# Table of crystals that contain sulfur with density and band gap

I computed density and band gap for 9 crystals that contain sulfur with AM05, using VASP. The results are in the table. Not all of these crystals are known to be makeable. Some are only hypothetical, and calculations like these do not settle the question.

| crystal | structure | density (g/cm³) | band gap (eV) |
|---|---|---|---|
| Be4S3O | P-43m | 2.5 | 2.40 |
| ZrSn3S8 | R-3m | 4.1 | 0.64 |
| MgCdTeS | Cm | 4.3 | 1.24 |
| Zn5Se2S3 | I-4m2 | 4.7 | 1.70 |
| GaInTeS | Pm | 4.8 | 1.10 |
| Ga2TeS | P4/mmm | 5.8 | 0.00 |
| HfGeSO2 | P4/mmm | 6.4 | 0.56 |
| SnPb2SeS2 | Cm | 7.2 | 0.20 |
| Pb3Te2S | I4/mmm | 8.1 | 0.23 |

Crystals with a higher density mostly have a smaller band gap. Compare Zn5Se2S3 and ZrSn3S8. The density of Zn5Se2S3 is higher (4.7 g/cm³ against 4.1 g/cm³), but its band gap, 1.70 eV, is larger than that of ZrSn3S8, 0.64 eV. The tendency fails likewise for Pb3Te2S and Ga2TeS. Of the two, Pb3Te2S has the higher density (8.1 g/cm³ versus 5.8 g/cm³), but its band gap is larger, at 0.23 eV versus 0.00 eV. Of all entries, Pb3Te2S has the highest density (8.1 g/cm³) and Be4S3O the lowest (2.5 g/cm³).